In the table that follows, 17 crystals that contain selenium are listed together with their effective electron mass, effective hole mass and minimum direct gap. These values were not measured but calculated, with PBE in CP2K 2026.2. Before these calculations, the structures had been relaxed with a different method, PBEsol.

| crystal | structure | electron mass (mₑ) | hole mass (mₑ) | minimum direct gap (eV) |
|---|---|---|---|---|
| ZnSeO3 | Pbca | 0.9 | 2.738 | 4.056 |
| SrWSe4 | I4_1/a | 0.8 | 1.006 | 0.678 |
| Mg5TeSe4 | I-4m2 | 0.2 | 0.714 | 2.059 |
| SnSeO4 | Cmmm | 0.4 | 0.663 | 1.510 |
| MgGa2Se2S2 | C2 | 0.2 | 0.494 | 2.236 |
| Mg4Cd3Se3S4 | R3m | 0.2 | 0.450 | 1.244 |
| Mg4Cd4Se3S5 | R3m | 0.2 | 0.449 | 1.092 |
| LiAgP2Se6 | C2 | 0.5 | 0.419 | 0.823 |
| MgSc2Se4 | spinel | 0.4 | 0.405 | 0.975 |
| MgZnSe2 | P3m1 | 0.1 | 0.337 | 1.628 |
| Zn5CdSe3S3 | Cm | 0.1 | 0.336 | 1.457 |
| MgZn7Se8 | Pm | 0.1 | 0.290 | 1.432 |
| Mg3CdHgSe4S | Pm | 0.1 | 0.284 | 0.722 |
| GaCuSeS | Cc | 0.1 | 0.237 | 0.521 |
| CdPb3Se4 | R-3m | 0.1 | 0.183 | 0.297 |
| GePb4Te4Se | R3m | 0.1 | 0.179 | 0.387 |
| Sr3GeSe4 | Pm-3m | 0.2 | 0.145 | 1.048 |

The values of the effective hole mass spanned the range between Sr3GeSe4, with 0.145 mₑ, and ZnSeO3, with 2.738 mₑ. As a tendency, the effective electron mass increased along with the effective hole mass across the table. An exception was found in MgZnSe2 and Sr3GeSe4. Although the effective hole mass was larger for MgZnSe2 (0.337 mₑ) than for Sr3GeSe4 (0.145 mₑ), the effective electron mass of MgZnSe2 was smaller: 0.1 mₑ against 0.2 mₑ. The tendency was likewise broken by Mg5TeSe4 when set beside LiAgP2Se6. Its effective hole mass was larger, 0.714 mₑ as opposed to 0.419 mₑ for LiAgP2Se6, while its effective electron mass was smaller, 0.2 mₑ as opposed to 0.5 mₑ.